Calculated data: change in volume per atom and distance to the site's neighbours of 15 point defects in crystals that contain nitrogen. Method: PBE. Program: VASP 6.6.1.

| crystal | crystal structure | defect | change in volume (%) | mean distance to neighbours (Å) |
|---|---|---|---|---|
| CaN2 | I4/mmm | P-doped, cell of 24 atoms | 4.7 | 1.611 |
| Si3Ge9N16 | P1 | Sn-doped, cell of 28 atoms | 2.5 | 2.016 |
| Nb2N | CdI2 type | V-doped, cell of 27 atoms | -1.1 | 2.075 |
| Hf3Si3N8 | R-3m | C-doped, cell of 28 atoms | 1.0 | 2.094 |
| TiNb2Mo2N5 | P3m1 | 16.7% V | -1.0 | 2.145 |
| Al3Ga2N5 | R-3m | 16.7% Mg | 0.4 | 2.165 |
| Sc2InN3 | P-3m1 | Ti-doped, cell of 36 atoms | -1.0 | 2.173 |
| ZrTi2N3 | P-3m1 | Fe-doped, cell of 24 atoms | 0.1 | 2.204 |
| V3CN2 | P-3m1 | O-doped, cell of 24 atoms | 0.5 | 2.205 |
| TaNb2N3 | P-6m2 | W-doped, cell of 24 atoms | -0.6 | 2.207 |
| Ti2CN | Imm2 | 12.5% O | 0.1 | 2.232 |
| ZrHf3N4 | I4/mmm | 25% C | 2.0 | 2.277 |
| Ti3CN2 | P-3m1 | S-doped, cell of 24 atoms | 4.7 | 2.348 |
| Al2PN | Cm | Ge-doped, −2.25% biaxial strain in the (10-10) plane, cell of 32 atoms | 0.9 | 2.352 |
| YScInN3 | Imm2 | Hg-doped, −1% biaxial strain in the (100) plane, cell of 30 atoms | 0.6 | 2.484 |

Change in volume per atom says little about distance to the site's neighbours in this set. No clear pattern shows. The largest distance to the site's neighbours is that of Hg-doped YScInN3, at 2.484 Å. The smallest distance to the site's neighbours is that of P-doped CaN2, at 1.611 Å.